**Films that contain nickel: density of states near the Fermi level, surface energy, mean nearest-neighbour distance and work function**

The table below lists the density of states near the Fermi level, surface energy, mean nearest-neighbour distance and work function of 11 films that contain nickel, all calculated with r2SCAN in the unnamed plane-wave code.

| crystal | crystal structure | film | DOS within 0.2 eV of the Fermi level (states/eV per atom) | surface energy (J/m²) | mean nearest-neighbour distance (Å) | work function (eV) |
|---|---|---|---|---|---|---|
| CoNiSi4(100) | C2/m | 12.3 Å | 0.2 | 1.5 | 2.2793 | 5.01 |
| NiPt3Si4(010) | P2_1/m | 7.1 Å | 0.3 | 1.6 | 2.3048 | 4.77 |
| NiPdSi2(010) | Pmn2_1 | 16.1 Å | 0.4 | 1.8 | 2.3341 | 4.86 |
| TiNiGe2(100) | Pmn2_1 | 9.8 Å | 0.5 | 1.2 | 2.4525 | 4.36 |
| InNiAg(100) | I4mm | 7.9 Å | 0.6 | 1.2 | 2.5973 | 4.22 |
| Ni3Sn2(001) | Pnma | 16.4 Å | 0.6 | 1.3 | 2.5119 | 4.71 |
| AlNi(11-20) | R-3m | 6.8 Å | 0.6 | 1.9 | 2.4317 | 4.37 |
| HfNi2Si2(100) | I4/mmm | 9.3 Å | 0.6 | 2.4 | 2.3374 | 4.71 |
| Ni2Cu7(10-10) | P-31m | 11.2 Å | 0.6 | 2.1 | 2.4444 | 4.47 |
| MnNi3(311) | Cu3Au type | 5.3 Å | 0.7 | 2.5 | 2.4201 | 4.31 |
| HfCoNiSi2(010) | C2/m | 5.5 Å | 0.8 | 2.6 | 2.3053 | 4.65 |

On the whole, a larger work function goes along with a smaller mean nearest-neighbour distance in this set. The trend breaks for Ni3Sn2(001) relative to MnNi3(311), where a larger work function (4.71 eV rather than 4.31 eV) comes with a mean nearest-neighbour distance that is larger, namely 2.5119 Å rather than 2.4201 Å. InNiAg(100) has the largest mean nearest-neighbour distance in the table at 2.5973 Å, while CoNiSi4(100) has the smallest at 2.2793 Å.